The following table presents calculated values of the volume per atom and density for 13 crystals of space group P4/mmm that contain oxygen. The calculations were performed in the unnamed code with PBE. The column for the mean atomic mass is derived from the formula of each crystal rather than from the calculations.

```
crystal  mean atomic mass (u)  volume per atom (Å³)  density (g/cm³)
Ca2TaO4                 46.44                  13.3              5.8
BiSb2O2                 96.90                  22.5              7.1
LiTa4O                 124.46                  21.1              9.8
MgSnO4                  34.50                  11.4              5.0
Ge2TeO3                 53.48                  19.5              4.5
La2TaO2                 98.15                  28.3              5.8
Al2SiO                  24.51                  14.6              2.8
TiSi2O4                 24.00                  10.4              3.8
Sr5AlO2                 62.14                  27.1              3.8
MgCdO                   50.90                  16.5              5.1
Sr2SO                   55.82                  23.3              4.0
TaTlO4                  74.89                  11.6             10.7
Ca2Al2O                 30.02                  25.9              1.9
```

The density ranges from 1.9 g/cm³ for Ca2Al2O to 10.7 g/cm³ for TaTlO4. The density and the mean atomic mass tend to increase together: crystals with a higher density mostly show a higher mean atomic mass.

Ca2TaO4 departs from this tendency: its density is higher than that of Sr5AlO2 (5.8 g/cm³ against 3.8 g/cm³), yet its mean atomic mass is lower (46.44 u against 62.14 u). Since density is the mean atomic mass divided by the volume per atom, heavier atoms can be offset by a larger volume. This is the case for Sr5AlO2, whose volume per atom of 27.1 Å³ exceeds the 13.3 Å³ of Ca2TaO4, so that Sr5AlO2 is the less dense crystal. Separating the 4 crystals that contain tantalum from the remainder gives mean values of the density of 8.0 g/cm³ and 4.2 g/cm³, respectively.